This table gathers calculated values of the distance to the site's neighbours, change in volume per atom and maximum gap near the Fermi level for 14 yttrium-doped crystals. All of them come from PBEsol calculations run in GPAW 26.7.0.

<table>
<tr><th>crystal</th><th>crystal structure</th><th>defect</th><th>mean distance to neighbours (Å)</th><th>change in volume (%)</th><th>max. gap near the Fermi level (eV)</th></tr>
<tr><td>Zr3HfO8</td><td>Pmm2</td><td>Y-doped, cell of 24 atoms</td><td>2.238</td><td>2.14</td><td>4.1</td></tr>
<tr><td>ZrO2</td><td>Ccce</td><td>Y-doped, +2% biaxial strain in the (110) plane, cell of 24 atoms</td><td>2.270</td><td>0.84</td><td>4.1</td></tr>
<tr><td>SrH2</td><td>fluorite</td><td>Y-doped, cell of 48 atoms</td><td>2.274</td><td>-2.61</td><td>0.3</td></tr>
<tr><td>La2SO2</td><td>P-3m1</td><td>Y-doped, cell of 30 atoms</td><td>2.274</td><td>-1.40</td><td>2.9</td></tr>
<tr><td>LaCO</td><td>C2/m</td><td>Y-doped, cell of 24 atoms</td><td>2.290</td><td>-2.38</td><td>2.8</td></tr>
<tr><td>LaCuO2</td><td>R-3m</td><td>Y-doped, cell of 32 atoms</td><td>2.301</td><td>-1.96</td><td>2.4</td></tr>
<tr><td>Zr3GeO8</td><td>I-42m</td><td>Y-doped, cell of 24 atoms</td><td>2.303</td><td>2.67</td><td>4.1</td></tr>
<tr><td>BaF2</td><td>fluorite</td><td>Y-doped, cell of 24 atoms</td><td>2.308</td><td>-4.01</td><td>5.9</td></tr>
<tr><td>SrC2S2N2</td><td>C2/c</td><td>Y-doped, cell of 28 atoms</td><td>2.380</td><td>-4.37</td><td>3.0</td></tr>
<tr><td>La2O3</td><td>P-3m1</td><td>Y-doped, cell of 30 atoms</td><td>2.410</td><td>-1.48</td><td>3.8</td></tr>
<tr><td>Zr3HfS8</td><td>Pm</td><td>Y-doped, cell of 24 atoms</td><td>2.713</td><td>1.58</td><td>0.9</td></tr>
<tr><td>ZrSe2</td><td>Pca2_1</td><td>Y-doped, cell of 24 atoms</td><td>2.846</td><td>1.58</td><td>0.6</td></tr>
<tr><td>BaCl2</td><td>fluorite</td><td>Y-doped, cell of 24 atoms</td><td>2.915</td><td>-3.78</td><td>4.9</td></tr>
<tr><td>Sr2Ca2SiGe</td><td>Pmn2_1</td><td>Y-doped, cell of 24 atoms</td><td>2.934</td><td>-0.61</td><td>0.4</td></tr>
</table>

The maximum gap near the Fermi level gives little indication of the distance to the site's neighbours here, since the two do not follow each other in any clear way. Looking at the maximum gap near the Fermi level column, Y-doped BaF2 stands at the top with 5.9 eV, whereas Y-doped SrH2, at 0.3 eV, has the smallest maximum gap near the Fermi level of the table.